Calculated maximum shift of a host atom and maximum gap near the Fermi level for point defects in crystals that contain manganese

Using the unnamed code and the PBE method, we computed the maximum shift of a host atom and maximum gap near the Fermi level for 9 point defects in crystals that contain manganese, and the table gathers them in one place.

```json
[
  {"crystal": "Ba2MnO3", "crystal structure": "C2/c", "defect": "Mn vacancy, cell of 23 atoms", "max. shift of a host atom (Å)": 0.5, "max. gap near the Fermi level (eV)": 0.424},
  {"crystal": "Li2Mn3CdO8", "crystal structure": "R-3m", "defect": "Li vacancy, cell of 27 atoms", "max. shift of a host atom (Å)": 1.4, "max. gap near the Fermi level (eV)": 0.862},
  {"crystal": "MnAl2O4", "crystal structure": "spinel", "defect": "O vacancy, cell of 55 atoms", "max. shift of a host atom (Å)": 0.3, "max. gap near the Fermi level (eV)": 1.769},
  {"crystal": "NaMnO2", "crystal structure": "P2/c", "defect": "O interstitial, cell of 33 atoms", "max. shift of a host atom (Å)": 0.7, "max. gap near the Fermi level (eV)": 1.438},
  {"crystal": "MnSnO3", "crystal structure": "R-3", "defect": "Sn-on-Mn antisite, cell of 40 atoms", "max. shift of a host atom (Å)": 0.2, "max. gap near the Fermi level (eV)": 0.851},
  {"crystal": "Li4Nb3Mn3Te2O16", "crystal structure": "Cm", "defect": "Mn-on-Li antisite (site 4 of 4), cell of 28 atoms", "max. shift of a host atom (Å)": 0.2, "max. gap near the Fermi level (eV)": 0.493},
  {"crystal": "Ti2MnNiO6", "crystal structure": "R3", "defect": "H interstitial, cell of 41 atoms", "max. shift of a host atom (Å)": 0.2, "max. gap near the Fermi level (eV)": 0.465},
  {"crystal": "V2Mn2O7", "crystal structure": "C2/m", "defect": "V vacancy, cell of 32 atoms", "max. shift of a host atom (Å)": 1.0, "max. gap near the Fermi level (eV)": 0.639},
  {"crystal": "MnSe", "crystal structure": "R-3m", "defect": "Se vacancy, cell of 27 atoms", "max. shift of a host atom (Å)": 0.8, "max. gap near the Fermi level (eV)": 0.471}
]
```

No crystal here exceeds the O vacancy in MnAl2O4 in maximum gap near the Fermi level, which reaches 1.769 eV, and none falls below the Mn vacancy in Ba2MnO3, at 0.424 eV. The maximum gap near the Fermi level does not appear to follow the maximum shift of a host atom in any clear way for this set of crystals.